Table of layer spacing, energy above the bulk, electron affinity and mean nearest-neighbour distance for sheets that contain tin

Below are the layer spacing, energy above the bulk, electron affinity and mean nearest-neighbour distance for 9 sheets that contain tin. I computed every value with LDA in CP2K.

| crystal | form | layer spacing (Å) | energy above the bulk (J/m²) | electron affinity (eV) | mean nearest-neighbour distance (Å) |
|---|---|---|---|---|---|
| SnF4 | 2 layers | 3.710 | 0.519 | 7.542 | 1.928 |
| SnO | 4 layers | 4.679 | 0.496 | 4.411 | 2.207 |
| SnPbO2 | 2 layers | 4.710 | 0.336 | 2.733 | 2.232 |
| TiSn4S10 | 2 layers | 5.564 | 0.258 | 6.066 | 2.496 |
| SnS2 | 3 layers | 5.653 | 0.215 | 5.406 | 2.554 |
| GeSn3Se8 | 2 layers | 5.795 | 0.240 | 5.703 | 2.620 |
| GeSnSe2S2 | 2 layers | 5.847 | 0.193 | 5.733 | 2.496 |
| SnSe2 | 2 layers | 5.857 | 0.208 | 5.446 | 2.694 |
| SnSb2Te4 | 2 layers | 13.587 | 0.305 | 4.525 | 3.032 |

There is no clear trend linking the energy above the bulk to the electron affinity across these rows. Of all rows, SnF4 shows the largest electron affinity, at 7.542 eV. The smallest electron affinity belongs to SnPbO2, at 2.733 eV.